Calculations were carried out with the unnamed code at the PBEsol level for 16 point defects in crystals that contain silicon. The distance to the site's neighbours, density of states near the Fermi level, change in volume per atom and substitution energy obtained are listed below.

```
crystal     crystal structure                      defect  mean distance to neighbours (Å)  DOS within 0.4 eV of the Fermi level (states/eV per atom)  change in volume (%)  substitution energy (eV)
NiSi2                fluorite  Pb-doped, cell of 48 atoms                           2.7021                                                      0.375                 4.967                       6.2
WSi2                   I4/mmm  Ge-doped, cell of 27 atoms                           2.6848                                                      0.234                 2.071                       5.0
TaSi4C5                  P3m1  Bi-doped, cell of 40 atoms                           2.3917                                                      0.178                 1.738                       4.0
VSiC2                    P3m1  Bi-doped, cell of 48 atoms                           2.3100                                                      0.376                 2.447                       3.7
CoSi2                fluorite  Na-doped, cell of 24 atoms                           2.4420                                                      0.431                 2.799                       3.5
UOs2Si2                I4/mmm  Sb-doped, cell of 40 atoms                           2.5595                                                      1.232                 1.530                       2.2
BaPtSi3                  I4mm  Ag-doped, cell of 25 atoms                           2.5943                                                      0.318                 1.233                       2.0
Ni3Si              Cu3Au type  Sb-doped, cell of 32 atoms                           2.5397                                                      0.584                 2.528                       1.7
Ti3PtSi4                   Pm   W-doped, cell of 32 atoms                           2.5870                                                      0.608                -0.303                       1.6
Ta5Si3                 I4/mcm  Al-doped, cell of 32 atoms                           2.7821                                                      0.337                 0.632                       0.8
TiSi2                    Cmcm  Nb-doped, cell of 30 atoms                           2.6755                                                      0.306                 0.525                       0.4
ThLaPt4Si4               Cmmm  Al-doped, cell of 30 atoms                           2.5276                                                      0.511                 0.481                       0.2
Sc5Si3               P6_3/mcm  Zr-doped, cell of 48 atoms                           2.8204                                                      0.713                 0.024                       0.0
Si5Ge6Pb                 P3m1   P-doped, cell of 36 atoms                           2.5212                                                      0.203                -0.301                      -0.2
WMoSi2Ge2                Amm2  Zr-doped, cell of 36 atoms                           2.7068                                                      0.252                 1.565                      -0.3
Si3Ge3SnC                Pmm2   B-doped, cell of 32 atoms                           2.0793                                                      0.155                 0.976                      -1.0
```

The largest change in volume per atom in the table is found for Pb-doped NiSi2 (4.967 %), and the smallest for W-doped Ti3PtSi4 (-0.303 %). Crystals with a higher substitution energy tend to have a larger change in volume per atom as well. A departure from this tendency is seen for W-doped Ti3PtSi4 and Zr-doped WMoSi2Ge2. Although the substitution energy of W-doped Ti3PtSi4 (1.6 eV) is higher than that of Zr-doped WMoSi2Ge2 (-0.3 eV), its change in volume per atom is smaller, at -0.303 % against 1.565 %. All defects are neutral. Their energies are given for atoms exchanged with the pure elements.